### How crystals that contain europium compare in net spin moment per atom and formation energy

What follows are the calculated net spin moment per atom and formation energy of 18 crystals that contain europium. The method was PBE+U, and the program was VASP 6.6.1. The mean atomic mass needs no simulation. Each formula determines it.

```
crystal       structure  net moment per atom (μB)  mean atomic mass (u)  formation energy (eV/atom)
Eu4In2C        I4_1/amd                     4.090                 121.4                       −0.09
Eu2GeSe4           P2_1                     2.000                  98.9                       −1.54
EuPdRhGe2        P4/nmm                     1.413                 101.3                       −0.73
Eu3Nb2CdO9        P-3m1                     1.400                  59.9                       −2.96
Eu2Lu2Ni2C5        Pmm2                     1.271                  75.6                       −0.11
EuPt4C             Pnma                     1.169                 157.4                       −0.24
EuAgSbS3         P2_1/c                     1.167                  79.6                       −1.09
EuLu2Se4           Pnma                     1.000                 116.8                       −2.19
EuHgSnS4           Pnn2                     1.000                  85.6                       −1.09
Eu2Si5N8         Pmn2_1                     0.933                  37.1                       −1.38
EuYSi4N7         P6_3mc                     0.538                  34.7                       −1.46
Ca2EuGe3O9          P-1                     0.467                  39.6                       −2.73
EuGa3Os           Pm-3m                     0.457                 110.3                       −0.25
EuPt4Ge12          Im-3                     0.408                 106.1                       −0.36
Eu2Ni12As4P3        P-6                     0.004                  66.7                       −0.54
Eu2Al5Ni3          Ibam                     0.000                  61.5                       −0.39
Eu2In8Pd         P4/mmm                     0.000                 120.8                       −0.39
Eu2Zn2Al9Ir        Cmcm                     0.000                  62.1                       −0.34
```

The net spin moment per atom and the mean atomic mass do not follow each other in any obvious way.